Minimum direct gaps across crystals that contain lead

Here we have 16 crystals that contain lead, and the table gives their minimum direct gaps as we calculate them with revTPSS in VASP 6.6.1. The geometry comes from another method: we relax each crystal structure with r2SCAN before computing anything else. The formula alone fixes the mean atomic mass, so that column needs no calculation.

```
crystal	structure	mean atomic mass (u)	minimum direct gap (eV)
SrZr2PbO6	I-42m	57.33	3.4
ZrTiPb2O6	Pmm2	64.95	2.4
ScTaPb2O6	Pmm2	73.63	2.7
LuNbPb2O6	P4/mmm	77.83	0.8
SrCaHfPbO6	F-43m	60.94	2.8
Mg3SnPb2Se6	C2/m	89.99	0.9
Si2GePbO8	P3m1	38.67	1.6
Pb4SeS3	Pmmm	125.49	0.4
Pb2SeS	R-3m	131.36	0.4
GePbSb2TeSe4	Cm	107.43	0.4
Pb6SeS5	C2/m	123.54	0.4
Ti2SnPb3O9	Cm	65.34	2.7
PbTiO3	P4mm	60.61	2.9
ZrSnPb2O6	P4/mmm	72.03	2.5
SnPb2Te2Se	Imm2	144.55	0.2
ZrHfPb2O6	P4/mmm	78.01	2.4
```

The table shows a clear tendency. Crystals whose minimum direct gap is larger mostly have a mean atomic mass that is lower. Take ScTaPb2O6 and Si2GePbO8. The minimum direct gap of ScTaPb2O6 is larger, 2.7 eV against 1.6 eV, but its mean atomic mass, 73.63 u, is higher than that of Si2GePbO8, 38.67 u. The minimum direct gap runs from 0.2 eV for SnPb2Te2Se up to 3.4 eV for SrZr2PbO6. Averaging the minimum direct gap over the 6 crystals that contain selenium gives 0.5 eV. Over the remaining crystals it gives 2.4 eV.